# Calculated volume per atom and density of crystals of three elements

Listed below are the volume per atom and density of 16 crystals of three elements. All values were calculated with PBEsol in VASP.

| crystal | volume per atom (Å³) | density (g/cm³) |
|---|---|---|
| CuRhAs (P-62m) | 14.04 | 9.515 |
| Ba5As3H (P6_3/mcm) | 31.70 | 5.310 |
| Al3B2N5 (R3m) | 8.67 | 3.306 |
| Ag2PdSn (Pm) | 17.20 | 10.642 |
| CaSnO2 (Pmma) | 15.20 | 5.212 |
| Hf2W3N5 (I4/mmm) | 10.59 | 15.344 |
| Cu2SeS (R-3m) | 14.97 | 6.604 |
| In8Cu5Au3 (P-3m1) | 19.62 | 9.664 |
| Cu2PtRh (P3m1) | 13.10 | 13.467 |
| MgNiO2 (P-6m2) | 10.43 | 4.576 |
| NaFeSe2 (P4_12_12) | 23.85 | 4.121 |
| NaRuO2 (R-3m) | 10.58 | 6.125 |
| Cu3AuSn4 (P-6m2) | 19.32 | 9.268 |
| Mn2FePd3 (Pmmm) | 13.92 | 9.639 |
| SiPbO4 (I-4m2) | 12.20 | 6.791 |
| ZrZnN2 (Ima2) | 17.59 | 4.358 |

- Of all entries, Ba5As3H has the largest volume per atom and Al3B2N5 the smallest volume per atom, with 31.70 Å³ and 8.67 Å³.
- No clear relation between volume per atom and density appears in these data.
- Density is given by the mean atomic mass in u over the volume per atom in Å³, times 1.6605 for g/cm³.
- With almost equal volume per atom (10.59 Å³ vs. 10.58 Å³), Hf2W3N5 and NaRuO2 still differ clearly in density (15.344 g/cm³ vs. 6.125 g/cm³).